Films with (11-20) faces: calculated electron affinity, band gap and ionisation energy

The following table summarises the electron affinity, band gap and ionisation energy obtained so far for 19 films with (11-20) faces. Every value comes from a calculation with PBE, run in GPAW.

| crystal | crystal structure | film | electron affinity (eV) | band gap (eV) | ionisation energy (eV) |
|---|---|---|---|---|---|
| BePdF6(11-20) | R-3 | 12.0 Å | 9.005 | 0.2 | 9.24 |
| CrAuS2(11-20) | R-3m | 7.1 Å | 4.878 | 0.3 | 5.22 |
| GaInSb2(11-20) | R3m | 6.8 Å | 4.434 | 0.2 | 4.63 |
| AlBAs2(11-20) | R3m | 16.7 Å | 4.388 | 0.3 | 4.65 |
| ZnSiP2(11-20) | P3m1 | 3.8 Å | 4.212 | 1.5 | 5.76 |
| InSb(11-20) | wurtzite | 7.0 Å | 4.163 | 0.8 | 4.92 |
| GeSn(11-20) | R-3m | 6.6 Å, H-capped | 3.962 | 0.8 | 4.72 |
| Ga2SbAs(11-20) | R3m | 8.5 Å | 3.959 | 0.8 | 4.74 |
| InBSbP(11-20) | P3m1 | 7.9 Å | 3.920 | 0.8 | 4.72 |
| ZnSe(11-20) | wurtzite | 10.1 Å | 3.878 | 1.9 | 5.80 |
| MgCd2SeS2(11-20) | P3m1 | 4.2 Å | 3.769 | 2.4 | 6.16 |
| CaGaGeH(11-20) | P3m1 | 6.2 Å | 3.670 | 0.4 | 4.08 |
| MgCdTe2(11-20) | P3m1 | 9.3 Å | 3.668 | 2.0 | 5.66 |
| TiSiC2(11-20) | P6_3mc | 8.1 Å | 3.611 | 0.6 | 4.23 |
| Ge3Sn(11-20) | P3m1 | 4.2 Å, H-capped | 2.943 | 2.4 | 5.37 |
| YAl3N4(11-20) | P3m1 | 4.9 Å | 2.720 | 1.6 | 4.29 |
| BN(11-20) | wurtzite | 5.1 Å | 2.647 | 3.9 | 6.57 |
| Sr2H3I(11-20) | P-3m1 | 8.5 Å | 1.313 | 2.6 | 3.90 |
| K2HCl(11-20) | R-3m | 4.3 Å | 0.955 | 3.1 | 4.10 |

Looking across the table, the band gap and the electron affinity mostly move in opposite directions, so that a larger band gap usually comes with a smaller electron affinity. The comparison between ZnSiP2(11-20) and CaGaGeH(11-20) runs the other way. Although the band gap of ZnSiP2(11-20) is larger, at 1.5 eV against 0.4 eV, its electron affinity is larger, at 4.212 eV against 3.670 eV. The mean electron affinity of the 3 crystals that contain hydrogen is 1.979 eV. The crystals that remain have a mean electron affinity of 4.135 eV.